Calculated band gaps are given for 10 crystals with the wurtzite structure. The calculations were done with HSE06@PBE in GPAW 26.7.0. Relaxation of the structures was done beforehand, with LDA. The column of mean atomic mass comes from the formula, not from the calculations.

```
crystal  mean atomic mass (u)  band gap (eV)
ZnTe                       96          2.423
CdSe                       96          1.534
AlSb                       74          1.638
CdS                        72          2.191
GaP                        50          2.169
GaN                        42          3.402
ZnO                        41          2.680
AlP                        29          2.667
AlN                        20          5.722
BN                         12          6.549
```

At the top of the range in band gap stands BN, with 6.549 eV. At the bottom stands CdSe, with 1.534 eV. In most cases, a larger band gap goes with a lower mean atomic mass. Exceptions may occur. One exception is ZnTe compared with GaP: ZnTe has the larger band gap of the two (2.423 eV against 2.169 eV), yet its mean atomic mass is higher (96 u against 50 u). The tendency is likewise broken by GaN and AlP. For GaN, a band gap of 3.402 eV is obtained. For AlP, 2.667 eV is obtained. So GaN has the larger band gap. Its mean atomic mass of 42 u is still higher than that of AlP (29 u). Consider BN 6.549 eV, AlN 5.722 eV, GaN 3.402 eV. One element is replaced by the next one down its group. The band gap falls every time. If only the 3 crystals that contain nitrogen are taken, the mean band gap is 5.224 eV. For the others, the mean is 2.186 eV.